Listed below are 8 crystals that contain phosphorus with their mean nearest-neighbour distance and density, as obtained from PET-OMat-S calculations in UPET 0.3.1. The mean atomic mass listed in the table follows from the formula of each crystal rather than from the computed results.

| crystal | mean atomic mass (u) | mean nearest-neighbour distance (Å) | density (g/cm³) |
|---|---|---|---|
| Al5GaP6 (C2/m) | 33 | 2.525 | 3.31 |
| K2CuP (Cmcm) | 43 | 2.796 | 2.68 |
| MnFe2Co3P3 (Amm2) | 48 | 2.220 | 7.30 |
| Mn3Ru3AsP2 (P-62m) | 67 | 2.416 | 8.10 |
| In2PN (P4/mmm) | 69 | 2.577 | 6.59 |
| Zn2HgSn3P6 (P-4m2) | 73 | 2.481 | 4.99 |
| GaIn2As2P (I-4m2) | 80 | 2.552 | 4.99 |
| In6As3P2N (P3m1) | 82 | 2.518 | 5.23 |

For most crystals in the table, a larger mean nearest-neighbour distance is accompanied by a lower density. Against this tendency, the density of In2PN (6.59 g/cm³) is higher than that of Zn2HgSn3P6 (4.99 g/cm³), even though the mean nearest-neighbour distance of In2PN (2.577 Å) is larger than that of Zn2HgSn3P6 (2.481 Å). At the upper end of the range of mean nearest-neighbour distance lies K2CuP with 2.796 Å. At the lower end lies MnFe2Co3P3 with 2.220 Å.